For 13 crystals of space group Cmmm, the Fermi velocity and density of states near the Fermi level given below were calculated with PBEsol using Elk 10.4.9. The mean atomic mass is not a calculated result but follows from the chemical formula.

| crystal | mean atomic mass (u) | mean Fermi velocity (×10⁵ m/s) | DOS within 0.2 eV of the Fermi level (states/eV per atom) |
|---|---|---|---|
| NbMo | 94 | 7.9 | 0.60 |
| NbW | 138 | 7.7 | 0.61 |
| NbW3 | 161 | 7.5 | 0.41 |
| NbSi | 60 | 7.1 | 0.52 |
| ReW | 185 | 7.0 | 0.83 |
| TaMo | 138 | 6.9 | 0.67 |
| TaW | 182 | 6.6 | 0.72 |
| AgW3 | 165 | 5.4 | 0.61 |
| NbRe3 | 163 | 5.3 | 0.96 |
| HfSi | 103 | 5.3 | 0.40 |
| TiMo | 72 | 4.7 | 1.14 |
| NbRu | 97 | 4.5 | 1.20 |
| TiTa | 114 | 3.6 | 1.73 |

Crystals with a higher density of states near the Fermi level generally have a lower Fermi velocity. The tendency does not hold for NbW and HfSi: the density of states near the Fermi level of NbW is higher (0.61 states/eV per atom against 0.40 states/eV per atom), while its Fermi velocity is higher (7.7 ×10⁵ m/s against 5.3 ×10⁵ m/s). ReW and AgW3 also depart from the tendency: ReW has the higher density of states near the Fermi level (0.83 states/eV per atom against 0.61 states/eV per atom), yet its Fermi velocity is higher (7.0 ×10⁵ m/s against 5.4 ×10⁵ m/s). The density of states near the Fermi level of NbMo (0.60 states/eV per atom) is close to that of AgW3 (0.61 states/eV per atom), while the Fermi velocity is 7.9 ×10⁵ m/s and 5.4 ×10⁵ m/s respectively. TiTa has the lowest Fermi velocity (3.6 ×10⁵ m/s), and NbMo the highest (7.9 ×10⁵ m/s).